Crystals of space group R3m that contain oxygen: mean nearest-neighbour distance, formation energy and density

For 13 crystals of space group R3m that contain oxygen, the mean nearest-neighbour distance, formation energy and density were calculated with MACE-MPA-0 using MACE 0.3.16, and the results are collected in the table below. The mean atomic mass is determined by the formula and does not depend on the calculations.

| crystal | mean atomic mass (u) | mean nearest-neighbour distance (Å) | formation energy (eV/atom) | density (g/cm³) |
|---|---|---|---|---|
| BaMgSO | 52.4 | 2.5774 | -1.916 | 4.28 |
| InAgO2 | 63.7 | 2.2041 | -1.079 | 7.17 |
| ZrHf2GeO8 | 54.1 | 2.1298 | -2.985 | 8.44 |
| GaAgO2 | 52.4 | 2.0650 | -1.291 | 7.14 |
| BaTiO3 | 46.6 | 2.0579 | -3.232 | 5.74 |
| MgHfTiPbO6 | 55.4 | 2.0129 | -2.745 | 6.88 |
| Zn6CdO7 | 44.0 | 2.0116 | -1.487 | 5.62 |
| Al8C4S3O | 23.5 | 1.9933 | -0.715 | 2.58 |
| CaTiO3 | 27.2 | 1.9875 | -3.240 | 3.77 |
| LaAlO3 | 42.8 | 1.9787 | -3.182 | 5.17 |
| MgAlInO4 | 32.9 | 1.9602 | -2.548 | 4.73 |
| Al2O3 | 20.4 | 1.8837 | -3.076 | 3.64 |
| TiGeSn2O8 | 40.5 | 1.8054 | -1.911 | 2.54 |

- The highest density here is that of ZrHf2GeO8, 8.44 g/cm³, and the lowest is found for TiGeSn2O8, 2.54 g/cm³.
- As the mean atomic mass becomes higher, the density mostly becomes higher too, with some exceptions.
- The trend does not hold everywhere. Compare BaMgSO and Zn6CdO7, with a mean atomic mass of 52.4 u and 44.0 u respectively. Although BaMgSO has the higher mean atomic mass, its density of 4.28 g/cm³ is lower than the 5.62 g/cm³ found for Zn6CdO7.
- Density is the mean atomic mass divided by the volume per atom. For BaMgSO the mean atomic mass is higher than for Zn6CdO7, but the volume per atom is larger as well (20.338 Å³ against 13.004 Å³), and this is enough to make BaMgSO the less dense of the two.
- The 4 crystals that contain aluminium have a mean density of 4.03 g/cm³, compared with 5.73 g/cm³ for the others.